# Results: electron affinity and band gap of films that contain germanium

The table below lists the electron affinity and band gap of 10 films that contain germanium, as calculated with PBE+D3 in CP2K 2026.2. These calculations start from structures relaxed with a different method, PBE.

```
crystal         crystal structure             film  electron affinity (eV)  band gap (eV)
SiGeO4(001)                  P2_1           21.4 Å                     5.5            2.6
CsGeBr3(11-20)                R3m            8.0 Å                     3.2            2.6
Li4SiGeS6(010)                 Cm           17.7 Å                     3.7            2.4
GeSnO4(110)                I4_1md            4.7 Å                     6.4            1.9
GeO2(100)                    Pbcn            8.8 Å                     6.7            1.6
ZnGeO3(11-20)                 R3c           10.2 Å                     5.9            1.1
Ge5Sn(11-20)                 P3m1  6.3 Å, H-capped                     3.8            1.0
Si2GeC(110)                Pmc2_1           15.1 Å                     4.2            0.6
Ge3N4(0001)                P6_3/m            7.8 Å                     5.3            0.6
Ge2SnN4(010)               P2_1/m            6.4 Å                     5.5            0.6
```

For the crystals listed here, the electron affinity and the band gap appear to be unrelated.